Scope: 20 crystals of three elements. Quantities: density of states near the Fermi level, density, maximum zone-centre phonon frequency without LO shift and mean nearest-neighbour distance. All were calculated with PBEsol in the unnamed plane-wave code.

<table>
<tr><th>crystal</th><th>structure</th><th>DOS within 0.2 eV of the Fermi level (states/eV per atom)</th><th>density (g/cm³)</th><th>max. phonon at Γ, no LO shift (cm⁻¹)</th><th>mean nearest-neighbour distance (Å)</th></tr>
<tr><td>B4PN3</td><td>P3m1</td><td>0.1</td><td>3.38</td><td>1121</td><td>1.606</td></tr>
<tr><td>Si4GeC3</td><td>P-43m</td><td>0.1</td><td>3.64</td><td>650</td><td>1.991</td></tr>
<tr><td>Ca3InO</td><td>Pm-3m</td><td>0.7</td><td>3.72</td><td>271</td><td>2.610</td></tr>
<tr><td>NbSi3C4</td><td>P3m1</td><td>0.3</td><td>4.17</td><td>835</td><td>1.915</td></tr>
<tr><td>Al4CuMo</td><td>I4/mmm</td><td>0.2</td><td>4.27</td><td>414</td><td>2.573</td></tr>
<tr><td>NbSiC2</td><td>R3m</td><td>0.5</td><td>4.96</td><td>699</td><td>1.954</td></tr>
<tr><td>MoSiC2</td><td>R3m</td><td>0.4</td><td>5.36</td><td>779</td><td>1.923</td></tr>
<tr><td>TaSi3C4</td><td>P3m1</td><td>0.3</td><td>5.79</td><td>836</td><td>1.917</td></tr>
<tr><td>Y3InN</td><td>Pm-3m</td><td>0.4</td><td>6.09</td><td>418</td><td>2.577</td></tr>
<tr><td>Ti3TaSi4</td><td>Pmm2</td><td>0.5</td><td>6.12</td><td>422</td><td>2.648</td></tr>
<tr><td>Ti3WSi4</td><td>Pmm2</td><td>0.5</td><td>6.30</td><td>435</td><td>2.610</td></tr>
<tr><td>Al3Cu2Rh</td><td>P4/mmm</td><td>0.3</td><td>6.62</td><td>351</td><td>2.564</td></tr>
<tr><td>BaNbO3</td><td>cubic perovskite</td><td>0.2</td><td>6.84</td><td>540</td><td>2.205</td></tr>
<tr><td>Ti3Cu2Mo</td><td>P-3m1</td><td>1.1</td><td>7.06</td><td>250</td><td>2.645</td></tr>
<tr><td>CdCoO2</td><td>P4/nmm</td><td>0.8</td><td>7.53</td><td>522</td><td>2.062</td></tr>
<tr><td>NbMoN2</td><td>P-6m2</td><td>0.4</td><td>8.77</td><td>583</td><td>2.182</td></tr>
<tr><td>Lu2CuO4</td><td>I4/mmm</td><td>0.1</td><td>9.79</td><td>641</td><td>2.063</td></tr>
<tr><td>Hf3CN2</td><td>P-3m1</td><td>0.3</td><td>13.61</td><td>611</td><td>2.254</td></tr>
<tr><td>Pt6SiGe2</td><td>P-62m</td><td>0.2</td><td>16.64</td><td>327</td><td>2.475</td></tr>
<tr><td>AlInPt6</td><td>P4/mmm</td><td>0.7</td><td>17.88</td><td>252</td><td>2.735</td></tr>
</table>

In most cases, a larger mean nearest-neighbour distance goes with a lower maximum zone-centre phonon frequency without LO shift. An exception: Ti3WSi4 has a larger mean nearest-neighbour distance than Pt6SiGe2 (2.610 Å, 2.475 Å), but a higher maximum zone-centre phonon frequency without LO shift (435 cm⁻¹, 327 cm⁻¹). For crystals that contain indium (3 of them), the average maximum zone-centre phonon frequency without LO shift is 314 cm⁻¹. For the others it is 589 cm⁻¹. The maximum zone-centre phonon frequency without LO shift of B4PN3 is the highest in the set (1121 cm⁻¹). The maximum zone-centre phonon frequency without LO shift of Ti3Cu2Mo is the lowest (250 cm⁻¹).